## Calculated minimum direct gaps of crystals that contain arsenic

Calculations with rSCAN in GPAW 26.7.0 give the minimum direct gaps for the 11 crystals that contain arsenic in the table below. The atomic positions and cell shapes come from an earlier relaxation with r2SCAN. The mean atomic mass column is read off the formula of each crystal and was not calculated.

```
crystal     structure  mean atomic mass (u)  minimum direct gap (eV)
AlGa3As3P          Cm                 61.49                    1.428
GaIn2AsP2        P3m1                 72.71                    0.417
AlIn2AsP2        P3m1                 65.58                    1.074
Al3AsP2          P3m1                 36.30                    2.894
Al6GaSbAs6         Cm                 57.35                    1.422
In3AsP2            Cm                 80.22                    0.697
Al3SbAsP         P3m1                 51.43                    1.071
Au3AsS3           R3m                108.86                    1.038
Tl3AsSe3          R3m                132.14                    0.936
GaIn2As2P       I-4m2                 80.03                    0.481
AlAs         wurtzite                 50.95                    2.256
```

- In most of the table, the mean atomic mass falls as the minimum direct gap rises, so that a larger minimum direct gap tends to come with a lower mean atomic mass.
- Au3AsS3 and GaIn2AsP2 go against the tendency. Although the minimum direct gap of Au3AsS3 is larger (1.038 eV versus 0.417 eV), its mean atomic mass is higher than that of GaIn2AsP2 (108.86 u versus 72.71 u).
- Compare also AlGa3As3P with Al3SbAsP: with 1.428 eV against 1.071 eV, the minimum direct gap of AlGa3As3P is larger, and still the mean atomic mass of AlGa3As3P is higher, at 61.49 u against 51.43 u for Al3SbAsP.
- The 6 crystals that contain aluminium have a mean minimum direct gap of 1.691 eV, the others one of 0.714 eV.